Computed maximum zone-centre phonon frequency without LO shift and minimum direct gap for a set of crystals that contain yttrium

The following data cover 8 crystals that contain yttrium. For each crystal they give the maximum zone-centre phonon frequency without LO shift and minimum direct gap, calculated with r2SCAN in the unnamed plane-wave code.

| crystal | max. phonon at Γ, no LO shift (cm⁻¹) | minimum direct gap (eV) |
|---|---|---|
| Y2ScCu3O6 (C2/m) | 687.4 | 2.8 |
| YPtSb (half-Heusler) | 183.6 | 0.5 |
| Y3InN4 (I4/mmm) | 476.2 | 1.3 |
| YInN2 (P4/nmm) | 618.1 | 1.2 |
| YSc3InN5 (I4mm) | 659.9 | 0.6 |
| YNbO4 (C2/c) | 810.9 | 4.3 |
| YSc4N5 (R-3m) | 646.8 | 1.2 |
| Y2Ti2O7 (Fd-3m) | 784.9 | 3.3 |

Crystals with a larger minimum direct gap tend to have a higher maximum zone-centre phonon frequency without LO shift. Y3InN4 runs against this tendency when compared with YSc3InN5. Its minimum direct gap is larger, with 1.3 eV as opposed to 0.6 eV. Its maximum zone-centre phonon frequency without LO shift, however, is lower, with 476.2 cm⁻¹ as opposed to 659.9 cm⁻¹. Averaged over the 3 crystals that contain oxygen, the maximum zone-centre phonon frequency without LO shift is 761.1 cm⁻¹. For the rest of the table the mean is 516.9 cm⁻¹. Of the crystals listed, YNbO4 has the highest maximum zone-centre phonon frequency without LO shift, at 810.9 cm⁻¹. The lowest maximum zone-centre phonon frequency without LO shift belongs to YPtSb, at 183.6 cm⁻¹.